### Crystals that contain calcium compared by mean nearest-neighbour distance and band gap

The table below lists the calculated mean nearest-neighbour distance and band gap of 13 crystals that contain calcium. All values were obtained with PBEsol in VASP.

```
crystal     structure  mean nearest-neighbour distance (Å)  band gap (eV)
CaGa2        I4_1/amd                               2.7075          0.000
BaCaZr2O6      P4/mmm                               2.2283          3.218
Ca4BiAs          I4mm                               3.0715          0.000
CaMgW2O8          I-4                               1.8931          3.451
CaAg3Pt2       P6/mmm                               2.7782          0.000
CaPdF6            R-3                               1.9560          2.137
CaCo2P2        I4/mmm                               2.3598          0.000
CaSn4O8          R-3m                               2.1631          0.156
CaPCN             R3m                               1.6569          1.389
CaCu2P2        I4/mmm                               2.4669          0.000
SrCa2Hg3        P-3m1                               3.2241          0.000
Ca4Sb2O        I4/mmm                               2.6584          0.801
SrCaHfTiO6      F-43m                               2.1218          2.510
```

Where the mean nearest-neighbour distance is larger, the band gap is generally smaller. The tendency does not hold everywhere. For BaCaZr2O6, the mean nearest-neighbour distance is 2.2283 Å, above the 1.6569 Å of CaPCN, but the band gap of BaCaZr2O6, 3.218 eV, is larger than that of CaPCN, 1.389 eV. Of all the entries, SrCa2Hg3 shows the largest mean nearest-neighbour distance and CaPCN the smallest: 3.2241 Å against 1.6569 Å.